# Band gaps of crystals that contain cadmium

6 crystals that contain cadmium were calculated with PBE+D3(BJ) in PySCF 2.15.1. The table gives their band gaps. Structures were relaxed beforehand with PBEsol. The mean atomic mass is derived from the composition alone, not from the calculations.

| crystal | structure | band gap (eV) | mean atomic mass (u) |
|---|---|---|---|
| CdZnS2 | P3m1 | 1.41 | 60.48 |
| ZnCdSn2O6 | R3 | 1.22 | 51.12 |
| CdS | zinc blende | 1.13 | 72.23 |
| CdTe | zinc blende | 0.84 | 120.00 |
| Cd3PbTe2Se2 | Cm | 0.82 | 119.70 |
| Cd4TeSeS2 | P3m1 | 0.00 | 90.04 |

The band gap ranges from 0.00 eV for Cd4TeSeS2 to 1.41 eV for CdZnS2. Where the band gap is larger, the mean atomic mass is usually lower. Counterexample: CdTe, band gap 0.84 eV, mean atomic mass 120.00 u, against Cd4TeSeS2, band gap 0.00 eV, mean atomic mass 90.04 u. The band gap is larger for CdTe, the mean atomic mass higher. Mean band gap: 0.55 eV for the 3 entries that contain tellurium, 1.25 eV for the rest.